The table below lists the minimum direct gaps of 7 crystals that contain chlorine, calculated with HSE06 in VASP. All calculations were performed on structures that had been relaxed beforehand with PBEsol. Unlike the other columns, the mean atomic mass is derived from the formula alone and was not calculated.

| crystal | structure | minimum direct gap (eV) | mean atomic mass (u) |
|---|---|---|---|
| Ba2PCl | R-3m | 1.82 | 85 |
| K2PdCl4 | P4/mmm | 3.21 | 47 |
| Rb2TiCl6 | Fm-3m | 3.55 | 48 |
| Sc2Br3Cl3 | Pm | 3.75 | 54 |
| AlCuCl4 | P-42c | 4.65 | 39 |
| K4BrCl3 | R-3m | 5.91 | 43 |
| Li2ClF | P4/mmm | 8.07 | 17 |

Of the crystals in the table, Li2ClF has the largest minimum direct gap at 8.07 eV, and Ba2PCl the smallest at 1.82 eV. As a rule, the crystals whose minimum direct gap is larger are those whose mean atomic mass is lower. The tendency is not without exceptions. The tendency does not hold for Sc2Br3Cl3 and K2PdCl4: with 3.75 eV the minimum direct gap of Sc2Br3Cl3 is larger than the 3.21 eV of K2PdCl4, while the mean atomic mass of Sc2Br3Cl3, 54 u, is higher than that of K2PdCl4, 47 u.